# A table of mean nearest-neighbour distance, formation energy and band gap for crystals of space group C2/m

The table below collects the mean nearest-neighbour distance, formation energy and band gap for 12 crystals of space group C2/m, computed with HSE06 in the unnamed code. Mean atomic mass is different: there is no calculation behind it, just the chemical formula.

<table>
<tr><th>crystal</th><th>mean nearest-neighbour distance (Å)</th><th>mean atomic mass (u)</th><th>formation energy (eV/atom)</th><th>band gap (eV)</th></tr>
<tr><td>Pb2TeSe</td><td>3.1026</td><td>155</td><td>-0.522</td><td>1.0</td></tr>
<tr><td>Mg2Ge3</td><td>2.8695</td><td>53</td><td>0.082</td><td>0.0</td></tr>
<tr><td>Cd2Ge3</td><td>2.7363</td><td>89</td><td>0.319</td><td>0.0</td></tr>
<tr><td>Zn2Ge3</td><td>2.6135</td><td>70</td><td>0.284</td><td>0.0</td></tr>
<tr><td>La2ScInO6</td><td>2.1446</td><td>53</td><td>-3.121</td><td>5.7</td></tr>
<tr><td>La2ScGaO6</td><td>2.0703</td><td>49</td><td>-3.234</td><td>5.6</td></tr>
<tr><td>La2ScAlO6</td><td>2.0235</td><td>45</td><td>-3.546</td><td>5.5</td></tr>
<tr><td>Y2ScAlO6</td><td>1.9826</td><td>35</td><td>-3.539</td><td>5.9</td></tr>
<tr><td>Lu2ScAlO6</td><td>1.9749</td><td>52</td><td>-3.481</td><td>5.6</td></tr>
<tr><td>ScAlIn2O6</td><td>1.9576</td><td>40</td><td>-2.413</td><td>3.2</td></tr>
<tr><td>ScAlGa2O6</td><td>1.8501</td><td>31</td><td>-2.522</td><td>3.6</td></tr>
<tr><td>Mg2C3</td><td>1.6836</td><td>17</td><td>0.174</td><td>2.4</td></tr>
</table>

If we look down the mean nearest-neighbour distance column, Pb2TeSe has the largest mean nearest-neighbour distance, 3.1026 Å, while Mg2C3 has the smallest mean nearest-neighbour distance, 1.6836 Å. There's a trend here: go to a higher mean atomic mass and the mean nearest-neighbour distance tends to be larger too. Take Lu2ScAlO6 and La2ScAlO6, though. The mean atomic mass of Lu2ScAlO6 is higher, 52 u to 45 u, but its mean nearest-neighbour distance, at 1.9749 Å, is smaller than the 2.0235 Å of La2ScAlO6. Look at this series, where one element moves down its group and nothing else changes: La2ScAlO6 2.0235 Å, La2ScGaO6 2.0703 Å, La2ScInO6 2.1446 Å. The mean nearest-neighbour distance goes up every time.